# Calculated maximum atomic spin moment and density of states near the Fermi level of point defects in crystals that contain palladium

For 12 point defects in crystals that contain palladium, the maximum atomic spin moment and density of states near the Fermi level were calculated with PBE, using FLEUR MaX-R8.1, and are collected in the table that follows. Before these calculations, the structures were relaxed with a different method, PBEsol.

| crystal | crystal structure | defect | max. spin moment of an atom (μB) | DOS within 0.4 eV of the Fermi level (states/eV per atom) |
|---|---|---|---|---|
| NiPd | R-3m | 25% In | 0.508 | 1.206 |
| CoNiPd | P-3m1 | 25% Zn | 1.869 | 1.179 |
| Co4PdPt3 | Cmmm | 16.7% Ni | 1.873 | 1.159 |
| Co2Pd | Immm | 25% Ni | 1.891 | 1.028 |
| Fe6Co3Ni2Pd | Cmmm | 16.7% Ru | 2.639 | 1.095 |
| FePd | R-3m | 12.5% Ni | 2.863 | 0.917 |
| CoPd | P3m1 | 25% Fe | 2.883 | 0.942 |
| Ni5Pd2Pt | P4/mmm | 25% Fe | 2.915 | 1.294 |
| FeCoNiPd | Pmmm | 25% Ag | 2.922 | 0.933 |
| AlFeCu3Pd3 | P-4m2 | 16.7% Ga | 3.103 | 0.616 |
| MnFePdSi | F-43m | 25% Pt | 3.146 | 0.456 |
| MnFe2Ni5Pd4 | Pmm2 | 20% Co | 3.477 | 0.802 |

The highest density of states near the Fermi level in the table belongs to Ni5Pd2Pt with 25% Fe (1.294 states/eV per atom), the lowest to MnFePdSi with 25% Pt (0.456 states/eV per atom). On the whole, crystals with a larger maximum atomic spin moment have a lower density of states near the Fermi level. One exception is Ni5Pd2Pt with 25% Fe. Its maximum atomic spin moment of 2.915 μB exceeds the 1.891 μB of Co2Pd with 25% Ni, while its density of states near the Fermi level, at 1.294 states/eV per atom, is higher than that of Co2Pd with 25% Ni, at 1.028 states/eV per atom.